Results for crystals of three elements: formation energies

In GPAW, we ran PBE calculations on 13 crystals of three elements. The table holds the resulting formation energies. The mean atomic mass follows from the formula of each crystal, so it is not a calculated result.

```
crystal,formation energy (eV/atom),mean atomic mass (u)
TaVGe2 (R-3m),0.10,94
ZrSiC2 (Pmc2_1),-0.14,36
GePbC14 (Imm2),1.15,28
TiTaN2 (P-6m2),-1.35,64
GaAlAs2 (Cm),-0.41,62
SiPbC2 (R3m),0.81,65
TaAl2Ni (I-4m2),-0.22,73
Ca2PdO3 (Immm),-2.06,39
AlCuAg (half-Heusler),0.09,66
NbV2C3 (P-3m1),-0.48,38
ScGa3C3 (P6_3/mmc),0.10,41
LuPtSb (half-Heusler),-1.15,164
Ta2CN (Pmmm),-0.77,97
```

The highest formation energy in the table belongs to GePbC14 and the lowest formation energy to Ca2PdO3. In this table, the formation energy and the mean atomic mass show no clear relation.